# Calculated Drude plasma energy and maximum zone-centre phonon frequency without LO shift of crystals with the Heusler structure

For 9 crystals with the Heusler structure, the Drude plasma energy and maximum zone-centre phonon frequency without LO shift were calculated with PBEsol using the unnamed code. The results are tabulated below.

| crystal | Drude plasma energy (eV) | max. phonon at Γ, no LO shift (cm⁻¹) |
|---|---|---|
| TaCu2W | 4.9 | 176.47 |
| Al2NiPt | 7.3 | 319.84 |
| Ti2TaW | 7.8 | 221.03 |
| TiTaNb2 | 7.9 | 210.45 |
| ZrAlGa2 | 6.2 | 188.04 |
| Al2NiAg | 7.1 | 278.79 |
| Al2CuAg | 7.6 | 237.79 |
| Al2PtIr | 6.5 | 321.81 |
| NbWMo2 | 7.7 | 250.08 |

The maximum zone-centre phonon frequency without LO shift and the Drude plasma energy showed no evident connection across these crystals. The maximum zone-centre phonon frequency without LO shift was highest for Al2PtIr, with 321.81 cm⁻¹, and lowest for TaCu2W, with 176.47 cm⁻¹. The mean maximum zone-centre phonon frequency without LO shift was 202.65 cm⁻¹ for the 3 crystals that contain tantalum and 266.06 cm⁻¹ for all other entries.